### Calculated density, mean nearest-neighbour distance and Fermi velocity of elemental crystals

Below are density, mean nearest-neighbour distance and Fermi velocity of 12 elemental crystals, calculated with vdW-DF-cx using VASP.

```
crystal        density (g/cm³)  mean nearest-neighbour distance (Å)  mean Fermi velocity (×10⁵ m/s)
Ir (fcc)                 22.45                                 2.72                            7.91
Pt (fcc)                 21.35                                 2.78                            4.29
W (bcc)                  19.48                                 2.73                            8.25
Au (P6_3/mmc)            19.06                                 2.88                           12.98
Rh (fcc)                 12.61                                 2.68                            6.19
Pd (fcc)                 12.09                                 2.74                            2.97
Co (fcc)                  9.38                                 2.45                            3.69
Cu (fcc)                  9.18                                 2.53                           11.03
Nb (bcc)                  8.66                                 2.85                            5.61
Nb (Fddd)                 8.63                                 2.73                            5.74
Nb (fcc)                  8.49                                 2.95                            4.99
Al (fcc)                  2.74                                 2.85                           14.83
```

Across these crystals, knowing the mean nearest-neighbour distance says little about the Fermi velocity. The mean nearest-neighbour distance barely separates W (2.73 Å) from Pd (2.74 Å), whereas the Fermi velocity does: 8.25 ×10⁵ m/s against 2.97 ×10⁵ m/s.